The table below lists the effective electron mass and band gap of 8 crystals that contain indium, calculated with WC in GPAW 26.7.0. All calculations start from structures previously relaxed with PBEsol. Unlike the other columns, the mean atomic mass comes from the formula alone, not from the calculations.

\begin{tabular}{lrrrr}
\hline
crystal & structure & electron mass (mₑ) & band gap (eV) & mean atomic mass (u) \\
\hline
ScGaIn2O6 & R3 & 0.28 & 2.4 & 44.0 \\
ScInO3 & P6\_3/mmc & 0.29 & 2.3 & 41.6 \\
AlIn2As2P & P3m1 & 0.04 & 0.4 & 72.9 \\
ScAlGaInO6 & R3 & 0.34 & 3.0 & 35.2 \\
AlGaInAs3 & P1 & 0.04 & 0.6 & 72.7 \\
ScAlGaIn3N6 & Cm & 0.16 & 0.9 & 47.5 \\
Al3InO6 & R3 & 0.36 & 3.6 & 29.2 \\
AlGaInAs3 & Imm2 & 0.04 & 0.4 & 72.7 \\
\hline
\end{tabular}

Mean effective electron mass: 0.32 mₑ for the 4 crystals that contain oxygen, 0.07 mₑ for all others. On the whole, the larger the effective electron mass, the lower the mean atomic mass.